### Table of gap between filled and empty levels, distance to the site's neighbours and maximum atomic spin moment for point defects in crystals that contain zinc

Listed below are 6 point defects in crystals that contain zinc with their gap between filled and empty levels, distance to the site's neighbours and maximum atomic spin moment, as obtained from HSE06 calculations in the unnamed code.

| crystal | crystal structure | defect | gap between filled and empty levels (eV) | mean distance to neighbours (Å) | max. spin moment of an atom (μB) |
|---|---|---|---|---|---|
| ZnS | wurtzite | Rh-doped, cell of 36 atoms | 2.10 | 2.3948 | 1.87 |
| ZnCN2 | I-42d | Ga-doped, cell of 32 atoms | 1.87 | 1.7561 | 0.65 |
| ZnTe | zinc blende | P-doped, cell of 32 atoms | 0.00 | 2.7821 | 0.43 |
| Cu2ZnSnS4 | I-4 | Ta-doped, cell of 32 atoms | 0.59 | 2.3566 | 0.57 |
| ZnSe | wurtzite | Mn-doped, cell of 36 atoms | 2.29 | 2.5417 | 4.53 |
| ZnWO4 | P2/c | Ti-doped, cell of 24 atoms | 2.25 | 1.9545 | 0.84 |

P-doped ZnTe has the smallest gap between filled and empty levels in the table, at 0.00 eV. The largest gap between filled and empty levels, 2.29 eV, is found for Mn-doped ZnSe. A larger gap between filled and empty levels mostly goes with a larger maximum atomic spin moment in this set. The tendency does not hold in every case. Compare Ti-doped ZnWO4 and Rh-doped ZnS: the former has the larger gap between filled and empty levels (2.25 eV against 2.10 eV), but its maximum atomic spin moment is smaller (0.84 μB against 1.87 μB). For Mn-doped ZnSe and Ti-doped ZnWO4, the gap between filled and empty levels is 2.29 eV and 2.25 eV respectively, nearly the same, whereas the maximum atomic spin moment is 4.53 μB and 0.84 μB.